## Calculated formation energy and maximum atomic spin moment of crystals that contain oxygen

This table contains formation energy and maximum atomic spin moment of 10 crystals that contain oxygen. The values come from PBE+U calculations run in VASP.

```
crystal              formation energy (eV/atom)  max. spin moment of an atom (μB)
Eu3Si6N4O9 (P3)                          -2.727                               6.7
Mg2Mn3O5 (C2/m)                          -2.400                               4.6
Na4Fe3BiO8 (R-3m)                        -1.711                               4.3
LiFe2O3 (P-1)                            -1.783                               4.2
Na2V2CrO7 (P-42_1m)                      -2.266                               3.6
Li2Cr4O7 (C2/c)                          -2.090                               2.9
Cr2Al2Bi2O9 (Pbam)                       -2.502                               2.9
Li8Co2Cu3O10 (Cm)                        -1.660                               1.9
V3Tl2O8 (P4bm)                           -2.142                               1.0
NaSr4V3O12 (Im-3m)                       -2.765                               0.0
```

No clear relation between formation energy and maximum atomic spin moment is seen in this table. Separating the 3 crystals that contain vanadium from the others gives mean maximum atomic spin moments of 1.5 μB and 3.9 μB, respectively.